Table of maximum atomic spin moment and maximum gap near the Fermi level for point defects in crystals that contain tantalum

Listed below are 10 point defects in crystals that contain tantalum with their maximum atomic spin moment and maximum gap near the Fermi level. All values were calculated with PBE in CP2K. Before these calculations, the structures were relaxed with r2SCAN.

| crystal | crystal structure | defect | max. spin moment of an atom (μB) | max. gap near the Fermi level (eV) |
|---|---|---|---|---|
| TaNb3Al4O16 | Immm | Ge-doped, cell of 24 atoms | 0.49 | 0.9 |
| TaAlO4 | Cmmm | Si-doped, cell of 24 atoms | 0.47 | 1.1 |
| Ta2O5 | Cmmm | N-doped, cell of 28 atoms | 0.75 | 1.2 |
| KTaO3 | cubic perovskite | Ta vacancy, cell of 34 atoms | 0.67 | 2.3 |
| Li2TaNbO6 | R3 | Li-on-Ta antisite, cell of 40 atoms | 1.05 | 2.3 |
| TaNbO5 | P1 | Ti-doped, cell of 42 atoms | 0.10 | 2.7 |
| TaPO5 | C2/c | Sn-doped, cell of 28 atoms | 0.83 | 2.8 |
| TaInO4 | P2/c | In vacancy, cell of 23 atoms | 0.73 | 2.9 |
| YTaO4 | P2/c | Y-on-Ta antisite, cell of 24 atoms | 0.60 | 3.5 |
| YScTa2O8 | P2 | Hf-doped, cell of 48 atoms | 0.17 | 4.2 |

When the crystals are compared by maximum gap near the Fermi level and by maximum atomic spin moment, no clear connection between the two is found.